Calculated density of states near the Fermi level and Fermi velocity of crystals with the rock-salt structure

For 8 crystals with the rock-salt structure, we report the density of states near the Fermi level and Fermi velocity as obtained from calculations with PBE, run in Quantum ESPRESSO. The crystal structures used here had already been relaxed with PBEsol before these calculations were run. The mean atomic mass listed here follows from the formula and is therefore independent of the calculations.

```
crystal  DOS within 0.2 eV of the Fermi level (states/eV per atom)  mean Fermi velocity (×10⁵ m/s)  mean atomic mass (u)
AlAs                                                         0.395                            7.51                    51
AgBi                                                         0.485                           11.62                   158
ScS                                                          0.510                            7.47                    39
HgTe                                                         0.565                            8.56                   164
TiB                                                          0.594                            5.81                    29
FeO                                                          0.606                            3.22                    36
NbP                                                          0.731                            6.78                    62
CrN                                                          1.222                            2.33                    33
```

Among the crystals listed, the highest Fermi velocity belongs to AgBi (11.62 ×10⁵ m/s) and the lowest Fermi velocity to CrN (2.33 ×10⁵ m/s). As a rule, though not without exceptions, the crystals whose mean atomic mass is higher are also those whose Fermi velocity is higher. An example that runs the other way is HgTe, whose mean atomic mass of 164 u is higher than the 158 u of AgBi, while its Fermi velocity, 8.56 ×10⁵ m/s, is lower than the 11.62 ×10⁵ m/s found for AgBi.